The table holds 11 point defects in crystals that contain germanium with their maximum shift of a host atom, defect formation energy and maximum gap near the Fermi level, all calculated with PBEsol using GPAW 26.7.0.

| crystal | crystal structure | defect | max. shift of a host atom (Å) | defect formation energy (eV) | max. gap near the Fermi level (eV) |
|---|---|---|---|---|---|
| SiGeSnO6 | P1 | O vacancy (site 1 of 6), cell of 26 atoms | 0.471 | 3.5 | 2.87 |
| Si5GeN8 | R-3m | H interstitial, cell of 29 atoms | 0.128 | 2.9 | 1.96 |
| HfGeO4 | Cmmm | O vacancy (next to 1 Ge and 2 Hf), −0.8% biaxial strain in the (010) plane, cell of 23 atoms | 0.495 | 5.2 | 1.67 |
| Si5GeC6 | P3m1 | Ge-on-Si antisite (site 4 of 5), cell of 48 atoms | 0.072 | 1.3 | 1.58 |
| SrAlGeH | P3m1 | Al vacancy, cell of 35 atoms | 0.916 | 2.7 | 0.63 |
| Ge4TeSeS2 | – | Ge-on-Se antisite, sheet, cell of 32 atoms | 0.216 | 1.9 | 0.51 |
| Si6Ge7Sn | R3 | Sn-on-Si antisite (site 1 of 2), cell of 28 atoms | 0.172 | 0.2 | 0.47 |
| SiGe | zinc blende | Si-on-Ge antisite, cell of 54 atoms | 0.036 | -0.1 | 0.47 |
| GeTe | R3m | Te vacancy, +1% biaxial strain in the (0001) plane, cell of 31 atoms | 0.692 | 2.1 | 0.32 |
| SiGe3 | C2/m | Si-on-Ge antisite (next to 2 Ge and 2 Si), cell of 32 atoms | 0.041 | 0.0 | 0.31 |
| GeC | P-6m2 | C-on-Ge antisite, cell of 36 atoms | 0.291 | 1.3 | 0.30 |

I see a tendency for the maximum gap near the Fermi level to be larger where the defect formation energy is higher. I note the C-on-Ge antisite in GeC as an exception. Against the Si-on-Ge antisite in SiGe, it has the higher defect formation energy (1.3 eV against -0.1 eV), while its maximum gap near the Fermi level is smaller (0.30 eV against 0.47 eV). Defect energies are for neutral defects, with atoms exchanged with the pure elements.